### Crystals that contain carbon and their computed bulk modulus, minimum optical phonon frequency and Young's modulus

Here we have 6 crystals that contain carbon. Their bulk modulus, minimum optical phonon frequency and Young's modulus were computed with MACE-MPA-0, using MACE.

| crystal | bulk modulus (GPa) | min. optical phonon at Γ (cm⁻¹) | Young's modulus (GPa) |
|---|---|---|---|
| GePb5C4 (R3m) | 66 | 22.6 | 55.0 |
| Lu2CoRhC2 (Pmmm) | 142 | 24.1 | 167.9 |
| Ta2VMoC2 (P3m1) | 283 | 68.6 | 309.4 |
| HfNb3C2N2 (P-6m2) | 300 | 91.2 | 356.7 |
| Zr2HfCN2 (P3m1) | 259 | 106.5 | 402.6 |
| CaPCN (R3m) | 42 | 133.3 | 19.1 |

There is a clear tendency in the table for a higher bulk modulus to come with a higher Young's modulus. Look at Ta2VMoC2 and Zr2HfCN2 to see that the rule is not strict: Ta2VMoC2 has a higher bulk modulus (283 GPa against 259 GPa), but a lower Young's modulus (309.4 GPa against 402.6 GPa). The highest Young's modulus in the table belongs to Zr2HfCN2 (402.6 GPa), the lowest to CaPCN (19.1 GPa).